Films that contain silver: mean nearest-neighbour distance, band gap and surface energy

The table below lists the mean nearest-neighbour distance, band gap and surface energy of 7 films that contain silver, calculated with r2SCAN+rVV10 in the unnamed plane-wave code.

```
crystal,crystal structure,film,mean nearest-neighbour distance (Å),band gap (eV),surface energy (J/m²)
ZrAg(001),P4/nmm,13.1 Å,2.8794,0.0,2.7
Ag2O(10-11),CdI2 type,12.1 Å,2.2630,0.0,1.0
InAgS2(100),Pna2_1,10.5 Å,2.4358,1.2,0.5
GaAg2BS4(100),I-4,11.0 Å,2.1199,1.4,0.9
Mg2AlAgS4(100),I-42m,8.5 Å,2.2904,1.9,1.1
Na3LiAgBr2Cl3(100),Imm2,7.9 Å,2.6159,2.9,0.4
Ca3Ag3SbAs2(10-10),P-62m,6.2 Å,2.7461,0.0,1.2
```

As a rule, a higher surface energy goes with a smaller band gap in this table, with some exceptions. Compare Mg2AlAgS4(100) and InAgS2(100): the surface energy is higher for Mg2AlAgS4(100) (1.1 J/m², against 0.5 J/m²), but the band gap is larger (1.9 eV, against 1.2 eV).